So far, 15 crystals of four elements have been calculated with PET-OMAD-S in UPET, and their volume per atom and density are listed in the table. Unlike the other columns, the mean atomic mass comes from the formula and not from the calculations.

```
crystal            volume per atom (Å³)  mean atomic mass (u)  density (g/cm³)
Hf3W3BiSb (R3)                     18.7                 177.2             15.7
Pb4Te2SeS (R3m)                    31.1                 149.4              8.0
SnPb3Te2Se2 (Pm)                   30.5                 144.2              7.8
Li2BiSbTe4 (Pmma)                  28.1                 106.9              6.3
Cd4HgSe4S (R3m)                    27.6                  99.8              6.0
Hf2TaNbC4 (Imm2)                   11.5                  84.9             12.2
Li4AlAu2Pb (R3m)                   16.3                  82.0              8.4
Ga2InBiN2 (P3m1)                   18.0                  81.9              7.6
ZnCdSn2O6 (R3)                     12.2                  51.1              7.0
Sr2YSbO6 (Fm-3m)                   14.2                  48.2              5.6
Sr2CaMoO6 (I4/m)                   13.5                  40.7              5.0
Na8PtIrO8 (P4/m)                   13.2                  38.8              4.9
Y2Sc2AlN5 (Cm)                     12.1                  36.5              5.0
Al5GaAsP5 (Pmm2)                   20.8                  36.2              2.9
YScAlN3 (C2/m)                     11.5                  33.8              4.9
```

In general, the density is higher where the mean atomic mass is higher, with some exceptions. The trend does not hold for SnPb3Te2Se2 and Hf2TaNbC4. Although SnPb3Te2Se2 has the higher mean atomic mass (144.2 u against 84.9 u), its density is lower: 7.8 g/cm³ against 12.2 g/cm³. Since density is mean atomic mass divided by volume per atom, the larger volume per atom of SnPb3Te2Se2 (30.5 Å³ against 11.5 Å³ for Hf2TaNbC4) makes it the less dense of the two, despite its heavier atoms. Another exception concerns Li2BiSbTe4 and Li4AlAu2Pb. With 106.9 u against 82.0 u, Li2BiSbTe4 has the higher mean atomic mass of the two, but its density (6.3 g/cm³) is lower than that of Li4AlAu2Pb (8.4 g/cm³). The lower density of Li2BiSbTe4 compared with Li4AlAu2Pb comes from the volume per atom, 28.1 Å³ against 16.3 Å³. That outweighs the heavier atoms of Li2BiSbTe4, since density is mean atomic mass divided by volume per atom.